**Formation energy, volume per atom and density of crystals that contain titanium**

Below are 12 crystals that contain titanium with their formation energy, volume per atom and density. We computed them with LDA, using CP2K. The mean atomic mass was not computed. It is taken from each formula.

| crystal | structure | formation energy (eV/atom) | volume per atom (Å³) | density (g/cm³) | mean atomic mass (u) |
|---|---|---|---|---|---|
| Ti2As3P2Cl3 | Cm | -0.688 | 19.755 | 4.11 | 48.88 |
| Ti4GeC2 | R3m | -0.301 | 14.104 | 4.85 | 41.16 |
| Ti4CN | I-4m2 | -1.174 | 12.372 | 4.86 | 36.25 |
| TiC | rock salt | -0.946 | 9.642 | 5.16 | 29.94 |
| ZrTiCo2P2 | P-4m2 | -1.086 | 13.714 | 6.44 | 53.15 |
| Ti2InAgO6 | I-42m | -2.372 | 10.692 | 6.44 | 41.44 |
| TiZnCdSnO6 | R3 | -2.115 | 11.230 | 6.51 | 44.04 |
| TiMoTe2Se2 | Pm | -0.579 | 22.694 | 6.79 | 92.83 |
| La2TiZnO6 | R-3 | -3.284 | 11.850 | 6.82 | 48.71 |
| TiGe2 | Fddd | -0.490 | 15.140 | 7.06 | 64.38 |
| TiPbTe3 | R3m | -0.494 | 28.492 | 7.43 | 127.57 |
| Ti2AlNiCu12 | Fmm2 | -0.079 | 11.674 | 8.39 | 59.00 |

Of all crystals here, Ti2AlNiCu12 has the highest density (8.39 g/cm³) and Ti2As3P2Cl3 the lowest density (4.11 g/cm³). Where the density is higher, the mean atomic mass is usually higher too. Not all crystals follow this. TiC has a higher density than Ti2As3P2Cl3, 5.16 g/cm³ against 4.11 g/cm³. Its mean atomic mass, 29.94 u, is still lower than the 48.88 u of Ti2As3P2Cl3. Why is Ti2As3P2Cl3 less dense than TiC when its atoms are heavier? Its atoms take up more room: 19.755 Å³ per atom against 9.642 Å³. Density is mean atomic mass over volume per atom. Of the crystals, 3 contain carbon. Their mean density is 4.96 g/cm³, against 6.67 g/cm³ for the others. Compare TiMoTe2Se2 and La2TiZnO6. Their density is almost the same, 6.79 g/cm³ and 6.82 g/cm³, but the mean atomic mass differs: 92.83 u against 48.71 u.